Computed values of band gaps across crystals that contain sulfur

The table below lists the band gaps of 6 crystals that contain sulfur, calculated with r2SCAN0 in the unnamed plane-wave code. The crystal structures used in these calculations had previously been relaxed with PBEsol. The mean atomic mass listed in the table is not a result of the calculations but follows directly from the chemical formula.

| crystal | structure | mean atomic mass (u) | band gap (eV) |
|---|---|---|---|
| SrCu2S2 | I4/mmm | 55.8 | 2.92 |
| Sr6CSN2 | P4/mmm | 59.8 | 1.41 |
| Sr6SiSN2 | P4/mmm | 61.4 | 1.60 |
| LaSO | Cmce | 62.3 | 3.39 |
| Sr6GeSN2 | P4/mmm | 65.8 | 1.45 |
| Cu6Hg3As4S12 | R3 | 66.7 | 2.17 |

No clear relation between the mean atomic mass and the band gap can be seen in this table. Averaged over the 3 crystals that contain nitrogen, the band gap is 1.49 eV. For the others, the average is 2.83 eV.